Calculated lattice parameter a, Debye temperature, elastic constant C12 and density for crystals with the zinc-blende structure

We calculate the lattice parameter a, Debye temperature, elastic constant C12 and density of 9 crystals with the zinc-blende structure with GFN1-xTB, running tblite 0.8.0, and collect the results in this table.

```
crystal  a (Å)  elastic Debye temperature (K)  C12 (GPa)  density (g/cm³)
BN        3.61                           1835     208.63              3.5
TiC       4.57                            465     157.60              4.2
GeC       4.63                            623     105.24              5.7
BP        4.57                            978      92.03              2.9
BAs       4.71                            678      91.95              5.5
SiGe      5.70                            384      57.39              3.6
GeSn      6.09                            219      54.35              5.6
SiSn      6.03                            257      52.87              4.4
CuI       6.19                            193      46.50              5.3
```

The table's highest elastic constant C12 belongs to BN (208.63 GPa), its lowest to CuI (46.50 GPa). Crystals with a higher elastic constant C12 mostly have a smaller lattice parameter a.

Compare GeC with BP: GeC has a higher elastic constant C12 (105.24 GPa against 92.03 GPa), and still its lattice parameter a is larger (4.63 Å against 4.57 Å). For the 3 crystals that contain boron, the elastic constant C12 averages 130.87 GPa, compared with 78.99 GPa for the rest.